The gap between filled and empty levels and maximum atomic spin moment given here for 11 point defects in crystals that contain titanium are results of HSE03 calculations run in the unnamed code. The crystal structures had been relaxed beforehand with a different method, PBEsol.

<table>
<tr><th>crystal</th><th>crystal structure</th><th>defect</th><th>gap between filled and empty levels (eV)</th><th>max. spin moment of an atom (μB)</th></tr>
<tr><td>TiSiC2</td><td>R3m</td><td>In-doped, cell of 28 atoms</td><td>0.0</td><td>0.09</td></tr>
<tr><td>TiSiO4</td><td>P2_1</td><td>4.17% N</td><td>2.1</td><td>0.54</td></tr>
<tr><td>HfTi3O8</td><td>Cm</td><td>O vacancy (site 1 of 8), cell of 35 atoms</td><td>0.0</td><td>0.38</td></tr>
<tr><td>Sr2TiGeO6</td><td>Fm-3m</td><td>P-doped, cell of 40 atoms</td><td>0.0</td><td>0.29</td></tr>
<tr><td>SrTiO3</td><td>Amm2</td><td>V-doped, cell of 30 atoms</td><td>1.7</td><td>0.75</td></tr>
<tr><td>BaSrTi2O6</td><td>R3m</td><td>Ti vacancy (site 1 of 2), cell of 39 atoms</td><td>0.0</td><td>0.44</td></tr>
<tr><td>Ba2ZrTiO6</td><td>P4mm</td><td>As-doped, cell of 40 atoms</td><td>0.0</td><td>0.34</td></tr>
<tr><td>ZrHfTi2O8</td><td>Pm</td><td>La-doped, cell of 48 atoms</td><td>1.3</td><td>0.66</td></tr>
<tr><td>Hf2TiO6</td><td>C222</td><td>25% Ag</td><td>0.4</td><td>0.31</td></tr>
<tr><td>TiO2</td><td>Imma</td><td>5% N, +3% biaxial strain in the (100) plane</td><td>2.0</td><td>0.60</td></tr>
<tr><td>MgHfTiO5</td><td>Amm2</td><td>Ta-doped, cell of 48 atoms</td><td>0.5</td><td>0.51</td></tr>
</table>

Of all entries, V-doped SrTiO3 has the largest maximum atomic spin moment (0.75 μB) and In-doped TiSiC2 the smallest maximum atomic spin moment (0.09 μB). Most crystals with a larger gap between filled and empty levels also show a larger maximum atomic spin moment. Hf2TiO6 with 25% Ag has a larger gap between filled and empty levels than the Ti vacancy in BaSrTi2O6, 0.4 eV against 0.0 eV. Its maximum atomic spin moment is nevertheless smaller, 0.31 μB against 0.44 μB.